### Calculated distance to the site's neighbours and substitution energy of point defects in crystals that contain boron

Table below has 19 point defects in crystals that contain boron. Columns: distance to the site's neighbours and substitution energy. All values calculated with r2SCAN in VASP.

| crystal | crystal structure | defect | mean distance to neighbours (Å) | substitution energy (eV) |
|---|---|---|---|---|
| YB6 | Pm-3m | La-doped, cell of 56 atoms | 3.02 | -1.113 |
| MnB2 | P6/mmm | V-doped, cell of 24 atoms | 2.30 | -0.798 |
| LaRh3B | Pm-3m | P-doped, cell of 40 atoms | 2.24 | -0.726 |
| AlBSb2 | R3m | Si-doped, cell of 28 atoms | 2.69 | -0.393 |
| ScCo3B2 | P6/mmm | Hf-doped, cell of 36 atoms | 2.84 | -0.296 |
| KB6 | Pm-3m | Se-doped, cell of 28 atoms | 2.07 | -0.086 |
| TaGe2B | P3m1 | P-doped, cell of 36 atoms | 2.02 | -0.054 |
| UReB4 | Cmmm | Hf-doped, cell of 24 atoms | 2.76 | -0.044 |
| LiRhB2 | P-6m2 | C-doped, cell of 24 atoms | 1.49 | 0.764 |
| SrHfB2C2 | P-3m1 | P-doped, cell of 24 atoms | 1.91 | 0.788 |
| HfTiB4 | P6/mmm | V-doped, cell of 24 atoms | 2.37 | 1.223 |
| Sc3InB | Pm-3m | Ga-doped, cell of 35 atoms | 2.55 | 1.378 |
| ZrB2 | P6/mmm | O-doped, cell of 24 atoms | 2.04 | 1.391 |
| LaB6 | Pm-3m | Zr-doped, cell of 28 atoms | 3.09 | 3.348 |
| AlBN2 | Pm | C-doped, cell of 32 atoms | 1.67 | 3.506 |
| YB2C2 | P4/mbm | Ta-doped, cell of 40 atoms | 2.64 | 3.889 |
| AlB2 | P6/mmm | Sn-doped, cell of 24 atoms | 2.53 | 3.919 |
| LiBC | P6_3/mmc | Zn-doped, cell of 54 atoms | 1.84 | 5.272 |
| BP | zinc blende | Hg-doped, cell of 54 atoms | 2.31 | 6.002 |

Substitution energy and distance to the site's neighbours do not follow each other here in any clear way. Largest value of substitution energy is for Hg-doped BP (6.002 eV). Smallest is for La-doped YB6 (-1.113 eV).

Only neutral defects are considered. Atoms are exchanged with the pure elements.